Here the calculated distance to the site's neighbours and change in volume per atom are shown for 10 point defects in crystals that contain tin. The values come from GFN1-xTB calculations carried out in tblite.

| crystal | crystal structure | defect | mean distance to neighbours (Å) | change in volume (%) |
|---|---|---|---|---|
| Si7Sn | P-43m | C-doped, cell of 32 atoms | 2.10 | -3.846 |
| Si5SnC6 | Pm | P-doped, cell of 24 atoms | 1.87 | -1.385 |
| Si2Ge3Sn | P3m1 | P-doped, cell of 24 atoms | 2.54 | -1.185 |
| Ge4Sn | C2/m | 6.25% P | 2.51 | -0.950 |
| Ge3Sn | Pmn2_1 | As-doped, cell of 32 atoms | 2.56 | -0.779 |
| Ge2Sn | P3m1 | Sb-doped, cell of 24 atoms | 2.64 | 0.337 |
| Si5Ge4Sn | R3m | 8.33% Sb | 2.65 | 0.377 |
| Si2Sn | I-4m2 | Bi-doped, cell of 30 atoms | 2.68 | 0.498 |
| Si5Sn | P3m1 | Bi-doped, cell of 24 atoms | 2.66 | 0.552 |
| Si4Ge3Sn | Pm | 16.7% Bi | 2.68 | 2.968 |

In this table, a larger change in volume per atom mostly goes along with a larger distance to the site's neighbours. C-doped Si7Sn and P-doped Si5SnC6 are one counterexample. The change in volume per atom of P-doped Si5SnC6 (-1.385 %) is larger than that of C-doped Si7Sn (-3.846 %), but the distance to the site's neighbours of P-doped Si5SnC6 (1.87 Å) is smaller than that of C-doped Si7Sn (2.10 Å). Among the crystals, 6 contain germanium. Their mean distance to the site's neighbours is 2.60 Å, compared with 2.33 Å for the remaining ones.